# Overview of electron affinity and minimum direct gap for films that contain gallium

For 10 films that contain gallium, the table lists electron affinity and minimum direct gap. These are calculated values, obtained with HSE06@PBE in GPAW. These calculations start from structures relaxed earlier with PBE.

<table>
<tr><th>crystal</th><th>crystal structure</th><th>film</th><th>electron affinity (eV)</th><th>minimum direct gap (eV)</th></tr>
<tr><td>Al2GaAs2P(010)</td><td>Cm</td><td>6.0 Å</td><td>4.764</td><td>1.3</td></tr>
<tr><td>GaAlP2(100)</td><td>P-4m2</td><td>13.6 Å</td><td>4.192</td><td>2.2</td></tr>
<tr><td>AlGa2As3(100)</td><td>Imm2</td><td>10.2 Å</td><td>3.943</td><td>1.9</td></tr>
<tr><td>GaP(110)</td><td>zinc blende</td><td>15.6 Å</td><td>3.917</td><td>2.5</td></tr>
<tr><td>GaIn5P6(10-10)</td><td>P31m</td><td>18.7 Å</td><td>3.912</td><td>1.6</td></tr>
<tr><td>AlGaInAs3(010)</td><td>Imm2</td><td>10.4 Å</td><td>3.901</td><td>1.6</td></tr>
<tr><td>GaN(10-10)</td><td>–</td><td>11 Å, Ga at the surface</td><td>3.875</td><td>2.7</td></tr>
<tr><td>AlGaO3(100)</td><td>C2/m</td><td>17.9 Å</td><td>3.634</td><td>4.9</td></tr>
<tr><td>Ga5AsP4(100)</td><td>Imm2</td><td>3.9 Å</td><td>3.444</td><td>2.5</td></tr>
<tr><td>Al2GaAs3(100)</td><td>Imm2</td><td>4.1 Å</td><td>3.357</td><td>2.7</td></tr>
</table>

If you compare two crystals, the one with the larger electron affinity usually has the smaller minimum direct gap. There are exceptions, such as GaAlP2(100) compared with GaIn5P6(10-10). The electron affinity is larger for GaAlP2(100), at 4.192 eV rather than 3.912 eV, and yet the minimum direct gap is larger, at 2.2 eV rather than 1.6 eV. The minimum direct gap ranges from 1.3 eV for Al2GaAs2P(010) up to 4.9 eV for AlGaO3(100).